This entry gives Poisson's ratio, band gap and elastic constant C11 for 9 crystals of space group I-4m2. The values come from PBEsol calculations in VASP.

```
crystal      Poisson's ratio  band gap (eV)  C11 (GPa)
Zn3TeSe2              0.3059          0.987        103
KMnCuS2               0.2861          0.165         93
Al2InAs2N             0.3185          0.000        148
Al2Ga2B3As7           0.2387          0.556        177
In2BSb2P              0.3014          0.000         98
ScNbSiGeO8            0.3093          3.133        369
AlB2Sb3               0.2405          0.182        161
Al3As2P               0.2717          1.331        141
Ga3In2Sb5             0.2738          0.000         84
```

In this table, Poisson's ratio and band gap show no clear relation. Compare Al3As2P with Ga3In2Sb5. Poisson's ratio: 0.2717 and 0.2738, nearly the same. Band gap: 1.331 eV and 0.000 eV, clearly different.

With PBEsol, calculated band gaps tend to be smaller than measured.